The table below lists the band gaps of 11 crystals that contain calcium, as calculated with TASK in GPAW 26.7.0. Relaxation of the crystal structures was carried out in advance with PBEsol. The mean atomic mass given in the table is not a result of the calculations but follows directly from the formula. It should be borne in mind that such calculations cannot show whether every one of these crystals can be synthesised. Some are known only on paper.

```
crystal             mean atomic mass (u)  band gap (eV)
Ca2ZrTiO6 (Fm-3m)                   31.5          3.518
Ca2TiSnO6 (I4/m)                    34.3          4.134
Ca2ZrSnO6 (P4/mmm)                  38.6          4.547
CaBe2As2 (P-3m1)                    41.6          1.469
CaMg2As2 (P-3m1)                    47.7          2.350
Ca6AsP2I3 (C2/m)                    63.2          2.542
CaRuPbBiO6 (F-43m)                  65.3          0.330
Ca2AsI (R-3m)                       70.5          2.476
CaTe (rock salt)                    83.8          2.643
CaCd2Sb2 (P-3m1)                   101.7          0.953
CaSnTe2 (P4/mmm)                   103.5          0.552
```

The band gap ranges from 0.330 eV for CaRuPbBiO6 to 4.547 eV for Ca2ZrSnO6. In general, the mean atomic mass decreases as the band gap increases, although the correspondence is not strict.

CaTe departs from this trend. Its band gap is larger than that of CaBe2As2 (2.643 eV against 1.469 eV), yet its mean atomic mass is higher (83.8 u against 41.6 u). Separating out the 4 crystals that contain oxygen gives a mean band gap of 3.132 eV for this group and 1.855 eV for the others.